## A table of mean nearest-neighbour distance, density of states at the Fermi level and formation energy for crystals that contain selenium

This table gives calculated mean nearest-neighbour distance, density of states at the Fermi level and formation energy for 11 crystals that contain selenium. The calculations used LDA and were run in SIESTA. The mean atomic mass is not a calculated result. It follows from the formula.

```
crystal,structure,mean nearest-neighbour distance (Å),DOS at the Fermi level (states/eV per atom),mean atomic mass (u),formation energy (eV/atom)
VSn2Te3SeS2,P3m1,2.678,0.649,90.5,-0.327
ReWSe2S2,P-6m2,2.455,0.583,98.7,-0.514
TaMoSe4,Cm,2.548,0.543,98.8,-0.746
TaSnSe4,P2/m,2.606,0.510,102.6,-0.547
Ti2TeSe2S,P3m1,2.537,0.504,68.9,-1.025
TaMoSe2S2,P3m1,2.464,0.496,83.2,-0.987
GeSn2Te3SeS2,P3m1,2.801,0.496,92.9,-0.187
PtSn2Te3SeS2,P3m1,2.721,0.372,106.5,-0.285
ZrSn2Te3SeS2,P3m1,2.737,0.335,94.9,-0.599
PtSe2,CdI2 type,2.526,0.271,117.7,-0.366
TiMoSe2S2,P3m1,2.441,0.211,61.0,-1.081
```

The formation energy and the density of states at the Fermi level show no clear relation in this table. The density of states at the Fermi level is highest for VSn2Te3SeS2 (0.649 states/eV per atom) and lowest for TiMoSe2S2 (0.211 states/eV per atom).